Estimated Vickers hardness, transverse speed of sound and longitudinal speed of sound for crystals of four elements

The table lists 6 crystals of four elements. For each, it gives the estimated Vickers hardness, transverse speed of sound and longitudinal speed of sound. The values were calculated with LDA in CP2K 2026.2.

\begin{tabular}{lrrrr}
\hline
crystal & structure & estimated Vickers hardness (GPa) & transverse speed of sound (km/s) & longitudinal speed of sound (km/s) \\
\hline
Al2GaInSb4 & Pm & 4.4 & 2.40 & 4.3 \\
GaIn2SbP2 & P3m1 & 5.1 & 2.56 & 4.6 \\
Al2GaSb2P & P3m1 & 5.6 & 2.92 & 5.1 \\
Al2Ga2SbAs3 & Pm & 6.2 & 2.94 & 5.1 \\
Al3BAs2P2 & Fmm2 & 8.7 & 4.13 & 7.1 \\
AlB3As2P2 & Fmm2 & 15.2 & 5.05 & 8.2 \\
\hline
\end{tabular}

Every crystal kept its place when we sorted by transverse speed of sound instead of estimated Vickers hardness.